Crystals that contain gallium: minimum direct gaps

For 8 crystals that contain gallium, the table gives the minimum direct gaps, as calculated with RPBE+D3 in GPAW. Structures: relaxed with PBEsol before these calculations. The mean atomic mass follows directly from the formula and was not calculated.

| crystal | mean atomic mass (u) | minimum direct gap (eV) |
|---|---|---|
| AlGa2As3 (I-4m2) | 65 | 1.038 |
| GaInCu2Te4 (I-4) | 103 | 0.322 |
| GaAlAs2 (Pm) | 62 | 1.077 |
| GaSb (zinc blende) | 96 | 0.235 |
| GaIn2P3 (Imm2) | 65 | 1.037 |
| GaInCu2S4 (I-4) | 55 | 0.548 |
| AlGa2Sb3 (I-4m2) | 89 | 0.540 |
| Al2GaInSb4 (Amm2) | 91 | 0.277 |

The mean atomic mass tends to be lower where the minimum direct gap is larger. An exception: the minimum direct gap of AlGa2As3 is larger than that of GaInCu2S4 (1.038 eV against 0.548 eV), but its mean atomic mass is higher (65 u against 55 u). Of all entries, GaAlAs2 has the largest minimum direct gap and GaSb the smallest: 1.077 eV and 0.235 eV.